### The minimum direct gaps of crystals of space group C2/m

In this example, CP2K and PBEsol were used to calculate the minimum direct gaps for 13 crystals of space group C2/m, and the results are collected in the table below. Only the mean atomic mass is not calculated here. It is simply derived from the formula of each crystal.

```
crystal    mean atomic mass (u)  minimum direct gap (eV)
ZrHfO4                       56                      4.4
LiGaSiO4                     24                      3.4
Sr2BiSbO6                    60                      2.6
Ce3ZrO8                      53                      2.2
Ce3HfO8                      61                      2.1
Ce3TiO8                      50                      1.9
LaAlCu2O4                    45                      1.5
YScInN3                      48                      1.5
Ti3SiO8                      25                      1.4
AlWO4                        46                      1.2
SrTaNO2                      63                      1.1
KHgS                         91                      1.1
Sc2GaN3                      34                      0.7
```

- Among these crystals, ZrHfO4 has the largest minimum direct gap (4.4 eV). The smallest value, 0.7 eV, is found for Sc2GaN3.
- It is worth checking whether mean atomic mass and minimum direct gap are related. For these crystals, no clear link can be seen.
- Splitting the table into two groups helps. Those that contain nitrogen, 3 crystals in all, average 1.1 eV in minimum direct gap, compared with 2.2 eV for the rest.

Whether all of these crystals can be made is not something these calculations show. Some of them exist only on paper.